**Maximum gap near the Fermi level and maximum atomic spin moment computed for a set of point defects in crystals that contain oxygen**

Below are calculated maximum gap near the Fermi level and maximum atomic spin moment for 17 point defects in crystals that contain oxygen. The method throughout is HISS, and the code is the unnamed code. Before these calculations, all structures had been relaxed with HSE06.

```
crystal      crystal structure                              defect  max. gap near the Fermi level (eV)  max. spin moment of an atom (μB)
Ca2SnO4                   Pbam           V-doped, cell of 28 atoms                                 4.8                             0.859
BaSc2Se4O12                P-1          Bi-doped, cell of 38 atoms                                 4.6                             0.422
HfO2                    Pca2_1                             6.25% H                                 4.6                             0.087
Y2Si2O7                 P2_1/m           B-doped, cell of 44 atoms                                 4.5                             0.396
PdN2O6                       –  N vacancy, sheet, cell of 35 atoms                                 4.0                             0.353
ZrO2                    P2_1/c          Mn-doped, cell of 24 atoms                                 4.0                             2.825
NbAlO4                    C2/m          Sn-doped, cell of 36 atoms                                 3.9                             0.458
BiFeO3                     R3c          Rh-doped, cell of 40 atoms                                 3.9                             4.154
CaAl2O4                 P2_1/m          Hg-doped, cell of 56 atoms                                 3.9                             0.307
Si2N2O                  Cmc2_1          Au-doped, cell of 40 atoms                                 3.8                             0.332
AuPO4                     C2/c          Ge-doped, cell of 36 atoms                                 2.8                             0.661
MgTi2O5                   Cmcm           P-doped, cell of 48 atoms                                 2.8                             0.496
TiO2                  I4_1/amd           P-doped, cell of 30 atoms                                 2.5                             0.498
TaNO                      C2/m          Ir-doped, cell of 36 atoms                                 2.3                             0.808
Sr3Ti2O7                I4/mmm           P-doped, cell of 48 atoms                                 2.0                             0.477
SrCa4O5                   C2/m           P-doped, cell of 30 atoms                                 2.0                             0.584
AlCuO2                P6_3/mmc          Se-doped, cell of 32 atoms                                 1.7                             0.374
```

In this table, the maximum atomic spin moment and the maximum gap near the Fermi level show no clear relation to each other. Of all the entries, Rh-doped BiFeO3 has the largest maximum atomic spin moment, at 4.154 μB, and HfO2 with 6.25% H has the smallest, at 0.087 μB.